Calculated values of mean nearest-neighbour distance and band gap for 12 sheets that contain indium are collected in the table. All calculations used PBE+D4 and were run in CP2K.

```
crystal                        form  mean nearest-neighbour distance (Å)  band gap (eV)
InBi2SbTe6             single layer                                3.019           0.52
In2Te3                     2 layers                                2.942           0.00
InTe                   single layer                                2.824           1.60
InBi2SbSe6             single layer                                2.805           0.76
InSbSe3                single layer                                2.777           0.78
InSe        turned 180°, Se over In                                2.668           1.07
InBi2SbS6              single layer                                2.666           1.04
In4TeSe2S              single layer                                2.649           1.28
In2SeS                 single layer                                2.604           1.71
InS                    single layer                                2.541           1.83
GaInSeS                single layer                                2.516           1.26
In2S3                  single layer                                2.503           1.74
```

Ordered by mean nearest-neighbour distance, the crystals fall roughly into the reverse order of band gap. InTe is an exception: its mean nearest-neighbour distance is larger than that of InBi2SbS6 (2.824 Å against 2.666 Å), yet its band gap is larger (1.60 eV against 1.04 eV). No crystal in the table exceeds InBi2SbTe6 in mean nearest-neighbour distance, at 3.019 Å, and none falls below In2S3, at 2.503 Å. With a mean nearest-neighbour distance of 2.824 Å, InTe nearly matches InBi2SbSe6 at 2.805 Å, yet the band gap differs markedly, 1.60 eV against 0.76 eV.